This table covers 17 crystals of space group P-4m2 that contain phosphorus. Their mean nearest-neighbour distance and band gap were obtained from calculations with PBEsol in VASP. The column for mean atomic mass reflects only the formula of each crystal, not any calculated property. Band gaps calculated with PBEsol are usually smaller than measured values. These calculations do not show whether every crystal listed can actually be made. Some are known only on paper.

```
crystal     mean nearest-neighbour distance (Å)  band gap (eV)  mean atomic mass (u)
ZnSiP2                                    2.289           0.69                    39
AlGa2AsP4                                 2.382           0.00                    46
Ga3AsP2                                   2.381           1.26                    58
KBaInP2                                   3.022           0.00                    71
Ga3CuP2Se2                                2.362           0.45                    62
Ga6AsP5                                   2.365           1.35                    54
NaIn3P2Te2                                2.677           0.28                    86
CsBaInP2                                  3.064           0.00                    89
Al2Ga2As3P                                2.426           1.11                    56
AlSbP2                                    2.448           0.00                    53
RbMgInP2                                  2.760           0.88                    57
Al4Sb3P                                   2.573           0.72                    63
Ni2PBr                                    2.224           0.00                    57
Ga3CuP2Te2                                2.434           0.28                    74
Ni3Pt3P2                                  2.464           0.00                   103
Ga3CuP2S2                                 2.311           0.71                    50
RbBaInP2                                  3.042           0.00                    80
```

The mean nearest-neighbour distance ranges from 2.224 Å for Ni2PBr to 3.064 Å for CsBaInP2. Crystals with a higher mean atomic mass generally have a larger mean nearest-neighbour distance as well. One departure from the trend concerns Ga3CuP2Se2 and AlSbP2. The mean atomic mass is 62 u for Ga3CuP2Se2 and 53 u for AlSbP2, while the mean nearest-neighbour distance is 2.362 Å and 2.448 Å respectively, so the mean nearest-neighbour distance of Ga3CuP2Se2 is smaller. Replacing one element by the heavier members of its group raises the mean nearest-neighbour distance at every step: KBaInP2 3.022 Å, RbBaInP2 3.042 Å, CsBaInP2 3.064 Å.